For 15 crystals with the cubic perovskite structure, the elastic constant C44, shear modulus and mean nearest-neighbour distance were calculated with PET-OMat-S, using UPET 0.3.1, and are collected in the table.

| crystal | C44 (GPa) | shear modulus (GPa) | mean nearest-neighbour distance (Å) |
|---|---|---|---|
| CsSrI3 | 3 | 5 | 3.51 |
| CsSnBr3 | 5 | 8 | 3.20 |
| CsPbCl3 | 5 | 9 | 3.10 |
| TlGeI3 | 7 | 10 | 3.21 |
| YTiS3 | 16 | 27 | 2.53 |
| KCaF3 | 17 | 25 | 2.43 |
| CsCuCl3 | 23 | 18 | 2.70 |
| CsCaF3 | 23 | 27 | 2.48 |
| CaRuO3 | 38 | 48 | 2.12 |
| TiBiO3 | 46 | 58 | 2.15 |
| KBiO3 | 48 | 66 | 2.32 |
| CsBiO3 | 52 | 58 | 2.39 |
| RuPbO3 | 55 | 51 | 2.16 |
| HfPbO3 | 72 | 87 | 2.25 |
| CaTiO3 | 93 | 101 | 2.11 |

At the top of the range in mean nearest-neighbour distance stands CsSrI3 with 3.51 Å. At the bottom stands CaTiO3 with 2.11 Å. Crystals with a larger mean nearest-neighbour distance mostly have a lower shear modulus. Not all crystals follow this pattern. For KBiO3, the mean nearest-neighbour distance is 2.32 Å and thus larger than the 2.12 Å of CaRuO3, while the shear modulus of KBiO3 (66 GPa) is higher than that of CaRuO3 (48 GPa).